Calculated values of the volume per atom, minimum direct gap and density for 13 crystals that contain tin are summarized below. The calculations used r2SCAN as implemented in VASP 6.6.1.

\begin{tabular}{lrrrr}
\hline
crystal & structure & volume per atom (Å³) & minimum direct gap (eV) & density (g/cm³) \\
\hline
PdSnS & Pca2\_1 & 19.622 & 0.4 & 7.25 \\
SnPbTe2 & P4/mmm & 33.541 & 0.2 & 7.19 \\
SiGeSn2O8 & Imm2 & 10.358 & 2.5 & 6.23 \\
MgSnPbS3 & P3m1 & 22.977 & 0.8 & 5.38 \\
Sn2SO3 & R-3m & 16.551 & 2.4 & 5.31 \\
ZnSnO2 & Imma & 17.260 & 2.2 & 5.20 \\
Si3Ge5Sn2 & Imm2 & 23.949 & 0.6 & 4.75 \\
Rb2Sn2O3 & R-3m & 23.320 & 1.4 & 4.64 \\
GeSnSeS3 & Ima2 & 22.615 & 0.5 & 4.49 \\
Si3Ge4Sn & P-43m & 23.069 & 0.5 & 4.44 \\
SrAlSnH & P3m1 & 22.409 & 1.5 & 4.34 \\
SnC3O8 & C2 & 9.390 & 3.6 & 4.17 \\
Si2SnCO8 & C2 & 11.990 & 3.8 & 3.63 \\
\hline
\end{tabular}

Of all entries, Si2SnCO8 shows the largest minimum direct gap and SnPbTe2 the smallest, at 3.8 eV and 0.2 eV respectively. A larger minimum direct gap is mostly accompanied by a smaller volume per atom in this set, though not in every case. Rb2Sn2O3 runs against this trend. Its minimum direct gap is larger than that of PdSnS (1.4 eV against 0.4 eV), yet its volume per atom is larger (23.320 Å³ against 19.622 Å³). A mean minimum direct gap of 2.6 eV is found for the 6 crystals that contain oxygen, compared with 0.6 eV for the rest.